# Densities for a set of crystals that contain oxygen

Listed below are 9 crystals that contain oxygen with their densities. The values were calculated in the unnamed code at the PBEsol level. The mean atomic mass in the table was not a result of the calculations but followed from the formula.

| crystal | structure | mean atomic mass (u) | density (g/cm³) |
|---|---|---|---|
| Ti2O3 | R-3c | 28.75 | 4.69 |
| BaTiB2O6 | R-3 | 30.28 | 4.23 |
| Zr3SiO8 | P-43m | 35.81 | 5.68 |
| ZnGeO3 | R-3 | 37.20 | 6.24 |
| NiO | P4_2/mnm | 37.35 | 5.75 |
| SrCuO2 | Cmcm | 45.79 | 5.43 |
| SrPd3O4 | Pm-3n | 58.86 | 8.00 |
| LaRuAsO | P4/nmm | 82.73 | 7.79 |
| Hf2O | P6_3/mmc | 124.33 | 13.56 |

Where the density was higher, the mean atomic mass was usually higher too. ZnGeO3 and SrCuO2 went against this. With a density of 6.24 g/cm³, ZnGeO3 exceeded SrCuO2, at 5.43 g/cm³, yet the mean atomic mass of ZnGeO3 was 37.20 u and thus lower than the 45.79 u of SrCuO2. SrCuO2 was less dense than ZnGeO3 despite its heavier atoms. Its volume per atom of 14.0 Å³, against 9.9 Å³ for ZnGeO3, accounted for this. The highest density in the table, 13.56 g/cm³, was found for Hf2O. The lowest, 4.23 g/cm³, was found for BaTiB2O6.